The table below lists the minimum direct gaps of 11 crystals of space group R3m that contain tellurium, which I calculated with PBEsol in SIESTA. The column with the mean atomic mass comes from the formula alone.

```
crystal       mean atomic mass (u)  minimum direct gap (eV)
Zn3Cd2Te3Se2                    96                      0.3
Cd3HgTe4                       131                      0.4
Cd5Te4Se                       115                      0.4
MgZnTe2                         86                      1.4
Pt4TeS7                         94                      0.9
Zn3HgTe4                       113                      0.6
Ge5Te4Se                        95                      1.0
Mg2Cd3Te5                      102                      1.3
Mg2Cd2HgTe5                    111                      0.8
Cd4Te3Se                       114                      0.4
NaYTeSe                         80                      2.1
```

The data show an inverse link between minimum direct gap and mean atomic mass, although some crystals may not follow it. Not every crystal fits. Compared with Zn3Cd2Te3Se2, Zn3HgTe4 has a larger minimum direct gap (0.6 eV versus 0.3 eV) but a higher mean atomic mass (113 u versus 96 u). NaYTeSe has the largest minimum direct gap in the table, at 2.1 eV, and Zn3Cd2Te3Se2 the smallest minimum direct gap, at 0.3 eV. Mean minimum direct gap: 0.6 eV for the 6 crystals that contain cadmium, 1.2 eV for the others.